## Table of elastic constant C11 and Young's modulus for crystals that contain scandium

Below are calculated elastic constant C11 and Young's modulus for 13 crystals that contain scandium. The values come from PBEsol calculations run in GPAW.

```
crystal	structure	C11 (GPa)	Young's modulus (GPa)
CsScCl3	cubic perovskite	84.5	57
Sc2CS	P3m1	110.4	55
LaScO3	P-6m2	157.3	102
ScPt	CsCl type	190.2	123
Sc3PbB	Pm-3m	201.1	167
ScNiP	half-Heusler	243.2	198
Sc3GaC	Pm-3m	249.4	213
ScInO3	P3m1	276.5	115
ScC	rock salt	335.7	205
Y2ScInN4	P4mm	336.0	266
ScAlO3	R3c	382.1	263
ScTaSi2O8	I-4m2	418.9	282
ScTaO4	I4_1md	447.0	243
```

ScTaSi2O8 marks the upper end of the Young's modulus range with 282 GPa, and Sc2CS the lower end with 55 GPa. Across the table, Young's modulus and elastic constant C11 largely rise together. Sc3PbB and ScInO3 do not follow this: Sc3PbB has the higher Young's modulus (167 GPa against 115 GPa), but its elastic constant C11 is lower (201.1 GPa against 276.5 GPa). A further exception: Y2ScInN4 has the higher Young's modulus (266 GPa against 243 GPa for ScTaO4), yet its elastic constant C11 is lower (336.0 GPa against 447.0 GPa).